Using VASP, PBE calculations were carried out for 8 films with (0001) faces. The table holds their calculated mean nearest-neighbour distance and density of states near the Fermi level.

```
crystal       crystal structure                     film  mean nearest-neighbour distance (Å)  DOS within 0.2 eV of the Fermi level (states/eV per atom)
Ag2Au(0001)           CdI2 type                   21.7 Å                                 2.92                                                        0.3
AuPtRh(0001)                  –  14 Å, Au at the surface                                 2.75                                                        1.6
NiRe3(0001)            P6_3/mmc                    6.6 Å                                 2.63                                                        1.0
Cu5Pd2(0001)                  –  15 Å, Pd at the surface                                 2.57                                                        0.4
TaCo3(0001)                R-3m                   16.7 Å                                 2.49                                                        1.3
Fe2Ni(0001)               P-3m1                   12.3 Å                                 2.41                                                        1.2
Mn3Ir(0001)                   –   8 Å, Mn at the surface                                 2.38                                                        1.2
GaBP2(0001)                   –   13 Å, B at the surface                                 2.26                                                        0.4
```

Across the table, the density of states near the Fermi level ranged from 0.3 states/eV per atom for Ag2Au(0001) to 1.6 states/eV per atom for AuPtRh(0001). Across the entries, the mean nearest-neighbour distance and the density of states near the Fermi level varied without a clear pattern between them.